**Results for crystals of four elements: effective electron mass and minimum direct gap**

Below, the effective electron mass and minimum direct gap are listed for 6 crystals of four elements. These values were obtained from calculations with PBE+D3(BJ) in CP2K. The calculations were done on structures that had previously been relaxed with LDA. The mean atomic mass is not a result of the calculations but follows directly from the formula.

| crystal | structure | electron mass (mₑ) | mean atomic mass (u) | minimum direct gap (eV) |
|---|---|---|---|---|
| La2AlGaO6 | R-3 | 0.92 | 47.1 | 4.4 |
| AlGa2InO6 | R3 | 0.26 | 37.7 | 3.1 |
| Al3GaSbAs3 | Cm | 0.28 | 62.1 | 1.1 |
| NaAg2SbS4 | I-42m | 0.16 | 61.1 | 0.7 |
| AlIn3As3P | R3m | 0.04 | 78.4 | 0.4 |
| RbKH4N2 | Pm | 0.41 | 19.6 | 2.4 |

Where the effective electron mass is larger, the minimum direct gap is mostly larger too. This does not hold for Al3GaSbAs3 and AlGa2InO6. The effective electron mass of Al3GaSbAs3 is larger (0.28 mₑ against 0.26 mₑ), but its minimum direct gap is smaller, at 1.1 eV against 3.1 eV. The effective electron mass is largest for La2AlGaO6 (0.92 mₑ) and smallest for AlIn3As3P (0.04 mₑ).